Crystals of three elements, with computed effective hole mass, minimum direct gap and effective electron mass

Listed below are the effective hole mass, minimum direct gap and effective electron mass of 9 crystals of three elements. None of the values is taken from experiment: each was calculated with vdW-DF2, with SIESTA used for the runs. The geometries were taken from an earlier relaxation carried out with PBE.

\begin{tabular}{lrrrr}
\hline
crystal & structure & hole mass (mₑ) & minimum direct gap (eV) & electron mass (mₑ) \\
\hline
Ga5As2P3 & R3m & 0.12 & 0.68 & 0.1 \\
Zn3CdO4 & Amm2 & 0.26 & 0.38 & 0.1 \\
MgZn3O4 & P-43m & 0.65 & 1.60 & 0.2 \\
Sc5GaN6 & C2/m & 0.36 & 0.59 & 0.3 \\
Zn3As2O8 & C2/c & 5.39 & 2.25 & 0.3 \\
VCoSi & half-Heusler & 0.64 & 1.03 & 0.3 \\
Al5As3P2 & R3m & 0.33 & 2.24 & 0.4 \\
Na3ICl2 & P-3m1 & 0.80 & 2.88 & 0.4 \\
WSnO5 & Pmn2\_1 & 2.65 & 1.14 & 0.8 \\
\hline
\end{tabular}

The minimum direct gap and the effective hole mass are seen to rise together in most cases, so that crystals with a larger minimum direct gap tend to show a larger effective hole mass. Exceptions do occur. For Al5As3P2, a minimum direct gap of 2.24 eV is found together with an effective hole mass of 0.33 mₑ, and for VCoSi, a minimum direct gap of 1.03 eV together with an effective hole mass of 0.64 mₑ. Thus Al5As3P2 has the larger minimum direct gap, but its effective hole mass is smaller.